## Computed density and mean nearest-neighbour distance across crystals that contain bismuth

Listed are 13 crystals that contain bismuth together with their density and mean nearest-neighbour distance. The numbers come from calculations with PET-MAD-S 1.6+D3(BJ), run in UPET. No calculation is behind the mean atomic mass. It is fixed by the composition given in the formula.

```
crystal,mean atomic mass (u),density (g/cm³),mean nearest-neighbour distance (Å)
Ca3TaBiO7 (I4mm),51.85,5.44,2.087
BiVO4 (I4_1/a),53.99,7.14,1.838
Li2YBiS4 (C2/m),55.00,4.48,2.712
NaBiS2 (I4_1/amd),74.02,5.38,2.814
CuBiSeCl2 (Cmcm),84.48,6.26,2.619
Bi2S3 (Pnma),102.83,6.84,2.666
Bi4Sb4TeSe6S5 (Pm),104.23,6.35,2.774
BiSb3Te5Se (Cm),129.12,6.60,2.939
Bi2Se3 (Pnma),130.97,7.67,2.782
Bi2Sb2Te5S (Pm),133.15,6.84,2.942
Bi3SbTe3Se3 (Pm),136.84,7.27,2.927
Bi2TeSe2 (C2/m),140.70,7.61,2.937
Bi5SbTe6 (P3m1),161.02,7.79,3.077
```

As a rough rule in this set, the larger the mean nearest-neighbour distance, the higher the mean atomic mass, with some pairs breaking the pattern. There are exceptions, Li2YBiS4 among them. Its mean nearest-neighbour distance (2.712 Å) is larger than that of CuBiSeCl2 (2.619 Å), while its mean atomic mass (55.00 u) is lower than that of CuBiSeCl2 (84.48 u). The mean nearest-neighbour distance spans a range from 1.838 Å for BiVO4 up to 3.077 Å for Bi5SbTe6, which mark the smallest and largest values in the set.